### Table of elastic constant C12 and volume per atom for crystals that contain selenium

Using CP2K with LDA, we calculated the elastic constant C12 and volume per atom of 7 crystals that contain selenium. The table summarises these values. Unlike the other columns, the mean atomic mass needs no calculation of the crystal. The formula fixes it.

| crystal | structure | C12 (GPa) | volume per atom (Å³) | mean atomic mass (u) |
|---|---|---|---|---|
| TiSe2 | CdI2 type | 30.52 | 20.10 | 68.60 |
| InAgSe2 | P3m1 | 56.23 | 26.93 | 95.16 |
| GeSnTeSe | R3m | 23.33 | 25.97 | 99.48 |
| Sn3SeS5 | P3m1 | 36.78 | 21.94 | 66.16 |
| Sc2Se3 | R-3m | 27.04 | 22.62 | 65.37 |
| In2SeS | P-3m1 | 25.85 | 26.75 | 85.17 |
| Mo2Te3Se | P-3m1 | 37.84 | 23.43 | 108.95 |

The mean atomic mass does not follow the elastic constant C12 in any clear way across this table. Among these crystals, InAgSe2 has the highest elastic constant C12, at 56.23 GPa, and GeSnTeSe the lowest elastic constant C12, at 23.33 GPa.